### Computed lattice parameter a, bulk modulus and elastic constant C44 for crystals with the rock-salt structure

Each row is one of 7 crystals with the rock-salt structure, and the columns give its lattice parameter a, bulk modulus and elastic constant C44 as calculated with revPBE using SIESTA.

| crystal | a (Å) | bulk modulus (GPa) | C44 (GPa) |
|---|---|---|---|
| NbC | 4.501 | 298.38 | 164.1 |
| TiN | 4.275 | 264.61 | 161.9 |
| TiC | 4.356 | 240.89 | 169.9 |
| HfC | 4.675 | 237.57 | 174.2 |
| ZrC | 4.728 | 216.97 | 154.8 |
| HgS | 5.557 | 78.62 | 21.4 |
| LaBi | 6.713 | 46.34 | 16.7 |

The bulk modulus ranges from 46.34 GPa for LaBi up to 298.38 GPa for NbC. In most cases a crystal with a larger lattice parameter a than another has a lower bulk modulus. An exception is NbC: its lattice parameter a is larger than that of TiN (4.501 Å against 4.275 Å), yet its bulk modulus is higher (298.38 GPa against 264.61 GPa). Averaged over the 4 crystals that contain carbon, the bulk modulus is 248.45 GPa. The remaining crystals average 129.86 GPa. Here a step down the group does not always shift the bulk modulus the same way: TiC 240.89 GPa, ZrC 216.97 GPa, HfC 237.57 GPa.